This page collects calculated band gap and effective electron mass for 8 crystals that contain niobium. The calculations used WC in SIESTA 5.4.2. All calculations start from structures relaxed with PBE.

```
crystal             band gap (eV)  electron mass (mₑ)
Ba2NbInO6 (P4/mmm)            0.4                0.43
Ba2LaNbS6 (C2/m)              0.6                0.43
K2TaNbO6 (Pmm2)               1.6                0.40
Ba2NbGaO6 (Pmm2)              0.9                0.66
Lu2TaNbO8 (P2)                3.5                3.78
Cs2TaNbO6 (Pmm2)              1.7                0.49
Li2TaNbO6 (R-3)               2.7                0.60
LuNbGe2O8 (I-4m2)             2.8                1.86
```

Of all entries, Lu2TaNbO8 has the largest band gap, 3.5 eV. Ba2NbInO6 has the smallest one, 0.4 eV. Where the effective electron mass is larger, the band gap is usually larger too.

The tendency does not hold for Ba2NbGaO6 compared with Cs2TaNbO6. Ba2NbGaO6 has the larger effective electron mass, 0.66 mₑ against 0.49 mₑ. Its band gap of 0.9 eV is still smaller than the 1.7 eV of Cs2TaNbO6. Averaged over the 3 crystals that contain barium, the band gap is 0.6 eV. For the rest it is 2.5 eV. WC tends to give band gaps that are too small compared with measurements.